**Band gap and maximum zone-centre phonon frequency without LO shift calculated for crystals of four elements**

The table lists the band gap and maximum zone-centre phonon frequency without LO shift of 8 crystals of four elements, as calculated with PBE in VASP. Some of these crystals exist only on paper, and calculations of this kind do not show whether all of them can be made.

```
crystal,band gap (eV),"max. phonon at Γ, no LO shift (cm⁻¹)"
GaInTeSe (Ima2),0.000,244
SrTiAl2O6 (R32),1.854,794
Ga4InSb2As3 (Imm2),0.000,242
Zr2FeRuSe2 (R3m),0.000,254
K2TaVO6 (Fm-3m),0.654,831
Na2InCuP2 (P-4m2),0.000,279
SrGaSiH (P3m1),0.453,1069
KLiAu2S2 (Amm2),1.884,323
```

- The maximum zone-centre phonon frequency without LO shift is mostly higher where the band gap is larger.
- An exception is formed by KLiAu2S2 and SrGaSiH: the band gap of KLiAu2S2 (1.884 eV) is larger than that of SrGaSiH (0.453 eV), yet its maximum zone-centre phonon frequency without LO shift (323 cm⁻¹) is lower than that of SrGaSiH (1069 cm⁻¹).
- A close match in the band gap is found between SrTiAl2O6 and KLiAu2S2 (1.854 eV and 1.884 eV). Their maximum zone-centre phonon frequencies without LO shift, 794 cm⁻¹ and 323 cm⁻¹, are clearly apart.
- Averaged over the 3 crystals that contain indium, the band gap is 0.000 eV. For the other crystals the average is 0.969 eV.